This entry records the band gaps of 9 crystals that contain gallium. The values came from PBEsol calculations run in GPAW. Geometry: relaxed with r2SCAN prior to the calculations recorded here. Unlike the other columns, the mean atomic mass followed directly from the formula.

```json
[
  {"crystal": "GaMo3 (Pm-3n)", "mean atomic mass (u)": 89.4, "band gap (eV)": 0.00},
  {"crystal": "AlGa5N6 (P31m)", "mean atomic mass (u)": 38.3, "band gap (eV)": 2.27},
  {"crystal": "Ga2O3 (Pbcn)", "mean atomic mass (u)": 37.5, "band gap (eV)": 2.37},
  {"crystal": "Sc3Al3Ga2N8 (Cmm2)", "mean atomic mass (u)": 29.2, "band gap (eV)": 2.54},
  {"crystal": "GaInAs2 (R-3m)", "mean atomic mass (u)": 83.6, "band gap (eV)": 0.00},
  {"crystal": "GaIn2Sb3 (Imm2)", "mean atomic mass (u)": 110.8, "band gap (eV)": 0.00},
  {"crystal": "AlGaIn2As4 (P-42m)", "mean atomic mass (u)": 78.3, "band gap (eV)": 0.23},
  {"crystal": "Ga4SbAs3 (Cm)", "mean atomic mass (u)": 78.2, "band gap (eV)": 0.00},
  {"crystal": "GaBAsN (Pmn2_1)", "mean atomic mass (u)": 42.4, "band gap (eV)": 0.30}
]
```

Mean band gap: 0.13 eV for the 4 crystals that contain arsenic, 1.44 eV for the others. A larger band gap tended to go with a lower mean atomic mass in this table. AlGaIn2As4 and Ga4SbAs3 were one exception. Although AlGaIn2As4 had the larger band gap (0.23 eV, against 0.00 eV for Ga4SbAs3), its mean atomic mass of 78.3 u was higher than the 78.2 u of Ga4SbAs3. Calculations like these do not tell whether a crystal can be made. Some of the crystals listed exist only on paper.